The table lists the minimum direct gap and ionisation energy of 12 films that contain arsenic. All values were calculated with r2SCAN in the unnamed code.

```json
[
  {"crystal": "KNa2AsO4(100)", "crystal structure": "I-42m", "film": "5.7 Å", "minimum direct gap (eV)": 4.00, "ionisation energy (eV)": 6.195},
  {"crystal": "AlGa3As2P2(010)", "crystal structure": "Cm", "film": "7.9 Å", "minimum direct gap (eV)": 1.84, "ionisation energy (eV)": 5.514},
  {"crystal": "GaAlAs2(11-20)", "crystal structure": "P3m1", "film": "12.0 Å", "minimum direct gap (eV)": 1.80, "ionisation energy (eV)": 5.465},
  {"crystal": "ZnInAsSe(11-20)", "crystal structure": "R3m", "film": "12.5 Å", "minimum direct gap (eV)": 1.41, "ionisation energy (eV)": 5.458},
  {"crystal": "CdGeAs2(110)", "crystal structure": "I-42d", "film": "12.6 Å", "minimum direct gap (eV)": 1.00, "ionisation energy (eV)": 5.230},
  {"crystal": "In6SbAs2P3(10-10)", "crystal structure": "P31m", "film": "13.0 Å", "minimum direct gap (eV)": 1.17, "ionisation energy (eV)": 5.154},
  {"crystal": "InAs(110)", "crystal structure": "zinc blende", "film": "8.7 Å", "minimum direct gap (eV)": 1.16, "ionisation energy (eV)": 5.147},
  {"crystal": "BeSnAs2(110)", "crystal structure": "I-42d", "film": "11.9 Å", "minimum direct gap (eV)": 1.00, "ionisation energy (eV)": 5.137},
  {"crystal": "In2BAs3(100)", "crystal structure": "Imm2", "film": "5.9 Å", "minimum direct gap (eV)": 0.70, "ionisation energy (eV)": 5.046},
  {"crystal": "Al3InSb3As(11-20)", "crystal structure": "R3m", "film": "17.3 Å", "minimum direct gap (eV)": 0.67, "ionisation energy (eV)": 4.811},
  {"crystal": "In3Sb2As(010)", "crystal structure": "Imm2", "film": "13.8 Å", "minimum direct gap (eV)": 0.60, "ionisation energy (eV)": 4.809},
  {"crystal": "LiCu4As3S4(001)", "crystal structure": "–", "film": "11 Å, Li at the surface", "minimum direct gap (eV)": 0.23, "ionisation energy (eV)": 4.473}
]
```

- KNa2AsO4(100) has the largest minimum direct gap in the table, at 4.00 eV. LiCu4As3S4(001) has the smallest minimum direct gap, at 0.23 eV.
- Ordering the crystals by rising minimum direct gap puts them roughly in order of rising ionisation energy too.
- Compare InAs(110) and CdGeAs2(110). The minimum direct gap is 1.16 eV for InAs(110) and 1.00 eV for CdGeAs2(110), so InAs(110) has the larger minimum direct gap. Still, its ionisation energy of 5.147 eV is lower than the 5.230 eV of CdGeAs2(110).